## Table of distance to the site's neighbours and change in volume per atom for point defects in crystals that contain molybdenum

This table holds calculated distance to the site's neighbours and change in volume per atom for 8 point defects in crystals that contain molybdenum. The calculations used MACE-MPA-0 and were run in MACE.

```
crystal,crystal structure,defect,mean distance to neighbours (Å),change in volume (%)
Mo,bcc,"Ce-doped, cell of 32 atoms",2.7965,1.56
Co3Mo,P6_3/mmc,"Ru-doped, cell of 24 atoms",2.5767,1.40
TaMoN2,P3m1,"Nb-doped, cell of 32 atoms",2.2365,0.46
Mo3Sn,Pm-3n,"Pb-doped, cell of 32 atoms",2.8926,0.37
Ti3Al2Mo3C4,P3m1,11.1% Mn,1.9342,-0.93
AlMoB,Cmcm,"C-doped, cell of 30 atoms",1.7600,-0.45
TiNb2MoSi8,C222,12.5% Bi,2.9679,6.62
WMo2,CdI2 type,"11.1% Nb, +1.2% biaxial strain in the (0001) plane",2.7658,0.37
```

The change in volume per atom is largest for TiNb2MoSi8 with 12.5% Bi (6.62 %) and smallest for Ti3Al2Mo3C4 with 11.1% Mn (-0.93 %). Where the change in volume per atom is larger, the distance to the site's neighbours is mostly larger too. The tendency does not hold for Ru-doped Co3Mo and Pb-doped Mo3Sn. With 1.40 % against 0.37 %, Ru-doped Co3Mo has the larger change in volume per atom, but its distance to the site's neighbours, 2.5767 Å, is smaller than that of Pb-doped Mo3Sn, 2.8926 Å.